Listed here are 11 films with (10-10) faces together with their work function and density of states near the Fermi level, each value having been calculated at the PBEsol level in SIESTA. The underlying structures are those obtained from an earlier relaxation with PBE.

| crystal | crystal structure | film | work function (eV) | DOS within 0.2 eV of the Fermi level (states/eV per atom) |
|---|---|---|---|---|
| AgAu(10-10) | R-3m | 5.1 Å | 4.78 | 0.316 |
| Ru(10-10) | hcp | 14.1 Å | 4.65 | 1.280 |
| NiPdSi(10-10) | P-62m | 21.3 Å | 4.66 | 0.286 |
| CrSb(10-10) | NiAs type | 10.4 Å | 4.81 | 0.435 |
| CoRh(10-10) | R-3m | 5.3 Å | 4.43 | 1.614 |
| Li5Bi(10-10) | R32 | 6.1 Å | 2.45 | 0.399 |
| WC(10-10) | NiAs type | 10.1 Å | 4.59 | 0.350 |
| TaNbN2(10-10) | P-3m1 | 7.6 Å | 3.94 | 0.480 |
| TiS(10-10) | NiAs type | 11.3 Å | 3.96 | 0.871 |
| ZrHf2CN2(10-10) | P-3m1 | 11.3 Å | 3.41 | 0.280 |
| SiC(10-10) | NiAs type | 7.5 Å | 5.97 | 0.444 |

The work function and the density of states near the Fermi level show no evident connection across these crystals. Although the work function of Ru(10-10) (4.65 eV) is close to that of NiPdSi(10-10) (4.66 eV), the two differ markedly in density of states near the Fermi level, with 1.280 states/eV per atom and 0.286 states/eV per atom.